### Crystals of space group Cmm2: band gaps

Calculated values of band gaps are tabulated for 10 crystals of space group Cmm2. The method is PBE and the program GPAW. Before these calculations, the structures were relaxed with r2SCAN. The mean atomic mass is not a calculated result. It follows from the formula.

```
crystal        band gap (eV)  mean atomic mass (u)
TiTaNbMo3              0.000                 101.6
CdPb3Te2S2             0.000                 131.7
CdHg3Te2S2             0.000                 129.2
Zn2CdHgTe2Se2          0.198                 107.1
Zn2BeCdTe2Se2          1.196                  83.2
Be3CdTe2S2             1.244                  57.3
NbCu3Se2S2             1.429                  63.2
Ba3ZrTi2O9             2.177                  49.5
Hf2SiGeO8              2.856                  48.8
Mg3Be3Cd2S8            2.879                  36.3
```

- The mean atomic mass tends to fall as the band gap rises.
- Compare Zn2CdHgTe2Se2 with TiTaNbMo3: the band gap is 0.198 eV and 0.000 eV respectively, so Zn2CdHgTe2Se2 has the larger band gap, yet its mean atomic mass is higher (107.1 u against 101.6 u).
- Splitting the table, the 5 crystals that contain tellurium average 0.528 eV in band gap, while the others average 1.868 eV.